Results for oxygen vacancies: outward shift of the neighbours and maximum shift of a host atom

Below are 13 oxygen vacancies with their outward shift of the neighbours and maximum shift of a host atom, as calculated in MACE with MACE-MPA-0.

```json
[
  {"crystal": "ScInSi2O7", "crystal structure": "C2", "defect": "O vacancy (site 3 of 4), cell of 32 atoms", "mean outward shift of neighbours (Å)": -0.373, "max. shift of a host atom (Å)": 0.375},
  {"crystal": "SiO2", "crystal structure": "P6_322", "defect": "O vacancy (site 1 of 2), cell of 35 atoms", "mean outward shift of neighbours (Å)": -0.328, "max. shift of a host atom (Å)": 0.615},
  {"crystal": "Hf3GeO8", "crystal structure": "P-43m", "defect": "O vacancy (4-fold site), cell of 23 atoms", "mean outward shift of neighbours (Å)": -0.272, "max. shift of a host atom (Å)": 0.272},
  {"crystal": "IrO2", "crystal structure": "P4_2/mnm", "defect": "O vacancy, cell of 23 atoms", "mean outward shift of neighbours (Å)": -0.191, "max. shift of a host atom (Å)": 0.255},
  {"crystal": "AlGa2InO6", "crystal structure": "Cm", "defect": "O vacancy (next to 2 Ga and 1 In), cell of 29 atoms", "mean outward shift of neighbours (Å)": -0.089, "max. shift of a host atom (Å)": 0.585},
  {"crystal": "CoPdO2", "crystal structure": "R-3m", "defect": "O vacancy, cell of 27 atoms", "mean outward shift of neighbours (Å)": -0.055, "max. shift of a host atom (Å)": 0.134},
  {"crystal": "Mg2ZnO3", "crystal structure": "P2_1/m", "defect": "O vacancy (next to 4 Mg and 2 Zn), cell of 23 atoms", "mean outward shift of neighbours (Å)": -0.035, "max. shift of a host atom (Å)": 0.322},
  {"crystal": "Sr2TiTaO6", "crystal structure": "P4/mmm", "defect": "O vacancy (next to 2 Ti), cell of 29 atoms", "mean outward shift of neighbours (Å)": 0.007, "max. shift of a host atom (Å)": 0.107},
  {"crystal": "HfSnO4", "crystal structure": "Pmn2_1", "defect": "O vacancy (next to 2 Hf and 1 Sn), cell of 23 atoms", "mean outward shift of neighbours (Å)": 0.055, "max. shift of a host atom (Å)": 0.199},
  {"crystal": "Mn3Zn2O8", "crystal structure": "P6_3mc", "defect": "O vacancy (next to 3 Mn), cell of 25 atoms", "mean outward shift of neighbours (Å)": 0.060, "max. shift of a host atom (Å)": 0.184},
  {"crystal": "SrCaRu2O6", "crystal structure": "Amm2", "defect": "O vacancy (site 2 of 4), cell of 29 atoms", "mean outward shift of neighbours (Å)": 0.101, "max. shift of a host atom (Å)": 0.143},
  {"crystal": "Li2NbMn3O8", "crystal structure": "C2/m", "defect": "O vacancy (next to 1 Li and 3 Mn), cell of 27 atoms", "mean outward shift of neighbours (Å)": 0.299, "max. shift of a host atom (Å)": 0.840},
  {"crystal": "SiGeSn2O8", "crystal structure": "Pmmm", "defect": "O vacancy (next to 1 Si), cell of 23 atoms", "mean outward shift of neighbours (Å)": 0.338, "max. shift of a host atom (Å)": 0.355}
]
```

The largest maximum shift of a host atom in the table belongs to the O vacancy in Li2NbMn3O8 (0.840 Å), the smallest maximum shift of a host atom to the O vacancy in Sr2TiTaO6 (0.107 Å). The outward shift of the neighbours and the maximum shift of a host atom show no obvious trend against each other in this set.